Calculated maximum shift of a host atom, outward shift of the neighbours and density of states near the Fermi level for point defects in crystals that contain arsenic

For this part of the report, 11 point defects in crystals that contain arsenic were calculated with r2SCAN in the unnamed plane-wave code, and their maximum shift of a host atom, outward shift of the neighbours and density of states near the Fermi level are given in the table.

| crystal | crystal structure | defect | max. shift of a host atom (Å) | mean outward shift of neighbours (Å) | DOS within 0.4 eV of the Fermi level (states/eV per atom) |
|---|---|---|---|---|---|
| LaOs4As12 | Im-3 | Os vacancy, cell of 33 atoms | 0.032 | -0.01 | 0.184 |
| AlB2AsP2 | Cm | B vacancy (next to 4 P), +3% biaxial strain in the (10-10) plane, cell of 23 atoms | 0.137 | 0.06 | 0.251 |
| TaSiAs | P4/nmm | Ta-on-As antisite, cell of 24 atoms | 0.092 | 0.00 | 0.269 |
| Ta2Mo2AsP3 | Cm | Mo vacancy (site 1 of 2), cell of 23 atoms | 0.114 | -0.05 | 0.323 |
| ZrAs | P6_3/mmc | Zr vacancy, cell of 31 atoms | 0.104 | -0.05 | 0.386 |
| In7Sb2As5 | Immm | Sb vacancy, cell of 27 atoms | 0.209 | 0.06 | 0.389 |
| ZrHfSbAs | P6_3mc | Sb vacancy, cell of 31 atoms | 0.072 | 0.05 | 0.390 |
| Nb2AsP | Imm2 | Nb vacancy (next to 4 As and 2 P), +2% biaxial strain in the (001) plane, cell of 35 atoms | 0.079 | -0.02 | 0.396 |
| Y8SbAs3Te4 | R-3m | As vacancy, cell of 31 atoms | 0.059 | 0.04 | 0.419 |
| BaPd2As2 | I4/mmm | Pd vacancy, cell of 24 atoms | 0.113 | 0.08 | 0.477 |
| InBiSbAs | R3m | As-on-In antisite, cell of 28 atoms | 0.203 | -0.07 | 0.500 |

The density of states near the Fermi level and the maximum shift of a host atom did not appear to be related in any clear way. Splitting the table into the 4 crystals that contain antimony and the rest gave a mean density of states near the Fermi level of 0.424 states/eV per atom for the first group and 0.327 states/eV per atom for the second. The As-on-In antisite in InBiSbAs had the highest density of states near the Fermi level of all the crystals, 0.500 states/eV per atom, whereas the density of states near the Fermi level of the Os vacancy in LaOs4As12 was the lowest, 0.184 states/eV per atom.